Films with (001) faces: electron affinity, surface energy, band gap and mean nearest-neighbour distance

We calculated the electron affinity, surface energy, band gap and mean nearest-neighbour distance of 11 films with (001) faces with HSE06, using the unnamed plane-wave code, and collected the results in the table.

```
crystal        crystal structure    film  electron affinity (eV)  surface energy (J/m²)  band gap (eV)  mean nearest-neighbour distance (Å)
TaGaO4(001)                 P2/c   9.9 Å                     3.4                    1.4            4.6                               1.8894
GaBiO3(001)                 Pcca  14.9 Å                     2.4                    1.4            3.0                               1.8959
ZnGeO3(001)                 Pnma   5.0 Å                     4.3                    1.1            3.3                               1.8476
LaAs2(001)                P2_1/c  10.2 Å                     3.1                    1.0            0.7                               2.6677
Nb2Cu3O8(001)                P-1  17.3 Å                     5.7                    0.8            3.0                               1.8812
AlSiP3(001)                 Pnma  12.1 Å                     4.5                    0.7            1.1                               2.2391
Li2O(001)                   Pnma  14.6 Å                     0.8                    0.6            3.9                               1.9009
ScVO4(001)                I4_1/a  13.2 Å                     4.8                    0.5            4.1                               1.7773
ZnMoO4(001)                 P2/c   4.9 Å                     4.0                    0.3            4.9                               1.7766
BaTiS4(001)                 C2/c   8.3 Å                     3.4                    0.3            2.3                               2.3075
Ag2SO3(001)               P2_1/c   4.7 Å                     2.9                    0.2            3.6                               1.7350
```

Crystals with a larger band gap mostly have a smaller mean nearest-neighbour distance. One pair that goes against it is TaGaO4(001) (band gap 4.6 eV, mean nearest-neighbour distance 1.8894 Å) and Ag2SO3(001) (band gap 3.6 eV, mean nearest-neighbour distance 1.7350 Å). TaGaO4(001) has the larger band gap, yet its mean nearest-neighbour distance is larger. Likewise, Li2O(001) has a larger band gap than Nb2Cu3O8(001) (3.9 eV and 3.0 eV), while its mean nearest-neighbour distance is larger (1.9009 Å and 1.8812 Å).